Below are the effective electron mass and band gap of 10 crystals of space group Cm. They come from PBEsol calculations in GPAW.

```
crystal	electron mass (mₑ)	band gap (eV)
TaInBiSbO8	1.267	2.1
LuScC3N6	0.868	1.9
TiSiN2O	1.718	2.1
Mg2Cd6TeSe4S3	0.111	1.0
Ba3ZrAl2O8	0.542	2.6
HfSnPb4Sb2O13	0.310	1.4
ScIn3N4	0.119	0.7
Zn3Al3Sb2AsSe3	0.097	0.5
Ti2SnPb3O9	1.349	2.2
Ca2GeSn3O6	0.754	1.5
```

The largest effective electron mass in the table belongs to TiSiN2O (1.718 mₑ). The smallest effective electron mass belongs to Zn3Al3Sb2AsSe3 (0.097 mₑ). Band gap and effective electron mass mostly rise together. A larger band gap usually comes with a larger effective electron mass.

Compare Ba3ZrAl2O8 with TaInBiSbO8. The band gap of Ba3ZrAl2O8 is larger, at 2.6 eV against 2.1 eV. But its effective electron mass is smaller, at 0.542 mₑ against 1.267 mₑ. On average, the effective electron mass is 0.990 mₑ for the 6 crystals that contain oxygen. For the rest, it is 0.299 mₑ.